# Calculated density, electron–phonon coupling constant and basal-plane phonon-limited resistivity at 300 K for crystals that contain yttrium

We calculated the density, electron–phonon coupling constant and basal-plane phonon-limited resistivity at 300 K of 14 crystals that contain yttrium with PBEsol, using the unnamed code. The results are shown in the table below.

\begin{tabular}{lrrr}
\hline
crystal & density (g/cm³) & electron–phonon coupling λ & basal-plane phonon-limited resistivity at 300 K (μΩ cm) \\
\hline
YNiBC (P4/nmm) & 6.012 & 0.188 & 15 \\
YPt6B2 (P6/mmm) & 14.701 & 0.227 & 9 \\
YSi2 (R-3m) & 3.937 & 0.241 & 12 \\
YNi2P2 (I4/mmm) & 6.531 & 0.252 & 19 \\
YRu2Si2 (I4/mmm) & 7.091 & 0.288 & 19 \\
Y3Sb2S (P-3m1) & 5.836 & 0.314 & 31 \\
YTiGe (P4/nmm) & 5.696 & 0.328 & 47 \\
YOs2Si2 (I4/mmm) & 10.639 & 0.334 & 18 \\
YB2 (P6/mmm) & 5.173 & 0.381 & 12 \\
YTiGa (P4/nmm) & 5.457 & 0.492 & 84 \\
Y3Mg2Zn (P-3m1) & 4.250 & 0.532 & 69 \\
Lu2Y2O (P4/mmm) & 8.116 & 0.575 & 52 \\
YNi2B2C (I4/mmm) & 6.292 & 0.586 & 26 \\
La2Y2O (P4/mmm) & 6.359 & 1.099 & 67 \\
\hline
\end{tabular}

Of all the crystals in the table, La2Y2O has the largest electron–phonon coupling constant, at 1.099, and YNiBC has the smallest electron–phonon coupling constant, at 0.188. In this table, a larger electron–phonon coupling constant mostly comes with a higher basal-plane phonon-limited resistivity at 300 K. We should read this as a tendency, since not every pair of crystals follows it. We can see an exception when we compare YB2 with YNi2P2. YB2 has the larger electron–phonon coupling constant (0.381 against 0.252), and yet its basal-plane phonon-limited resistivity at 300 K of 12 μΩ cm is lower than the 19 μΩ cm of YNi2P2.